**Worked example: mean nearest-neighbour distance and density of states near the Fermi level of crystals of space group I4/mmm that contain silver**

The table below lists the mean nearest-neighbour distance and density of states near the Fermi level of 19 crystals of space group I4/mmm that contain silver, all calculated with PBEsol in VASP.

```
crystal   mean nearest-neighbour distance (Å)  DOS within 0.2 eV of the Fermi level (states/eV per atom)
AgPt3                                    2.78                                                      1.294
AgRe4                                    2.70                                                      1.005
CuAg2BN2                                 1.91                                                      0.407
InCuAg2                                  2.83                                                      0.298
HfAgGe                                   2.69                                                      0.254
AlAg3                                    2.82                                                      0.295
Ti3Ag                                    2.78                                                      1.458
Nb4Ag                                    2.83                                                      1.097
Ag                                       2.80                                                      0.270
Ag2PtH4                                  1.85                                                      0.049
InAg3                                    2.90                                                      0.290
SrAg2Ge2                                 2.71                                                      0.301
CdAg2                                    2.84                                                      0.269
Cu4Ag3                                   2.57                                                      0.295
Al4Ag                                    2.81                                                      0.326
Cu4Ag5                                   2.60                                                      0.276
MgAg3                                    2.88                                                      0.285
In4Ag3                                   2.98                                                      0.331
Cu3Ag                                    2.62                                                      0.288
```

The largest mean nearest-neighbour distance in the table belongs to In4Ag3, at 2.98 Å, and the smallest to Ag2PtH4, at 1.85 Å. The mean nearest-neighbour distance does not follow the density of states near the Fermi level in any obvious way here.